**Band gap and effective hole mass of crystals of space group Cmm2 that contain oxygen**

For 8 crystals of space group Cmm2 that contain oxygen, we calculated the band gap and effective hole mass with PBEsol, running SIESTA. Here is what came out. All geometries come from an earlier relaxation with r2SCAN. The mean atomic mass in the table follows from the formula alone, so no calculation was needed for it.

| crystal | band gap (eV) | hole mass (mₑ) | mean atomic mass (u) |
|---|---|---|---|
| Mg2BiSb3O12 | 0.4 | 1.57 | 45 |
| Mg2Sb3AsO12 | 0.9 | 1.80 | 38 |
| Mg2TaSb3O12 | 1.8 | 1.61 | 44 |
| Hf2TiSiO8 | 2.0 | 2.16 | 47 |
| Ba3ZrTi2O9 | 2.1 | 1.20 | 50 |
| ZrHf2SiO8 | 2.5 | 2.10 | 50 |
| Hf2SiGeO8 | 2.6 | 2.04 | 49 |
| Hf2SiSnO8 | 2.8 | 1.94 | 53 |

As a rough rule here, the larger the band gap, the higher the mean atomic mass. Hf2SiGeO8 and Ba3ZrTi2O9 go against this. The band gap of Hf2SiGeO8 is larger (2.6 eV versus 2.1 eV), but its mean atomic mass, 49 u, is lower than the 50 u of Ba3ZrTi2O9. For the 3 crystals that contain antimony, the band gap comes to 1.0 eV on average, against 2.4 eV for the remaining ones. None of the other crystals reaches the band gap of Hf2SiSnO8, which is 2.8 eV, and none goes below that of Mg2BiSb3O12, which is 0.4 eV.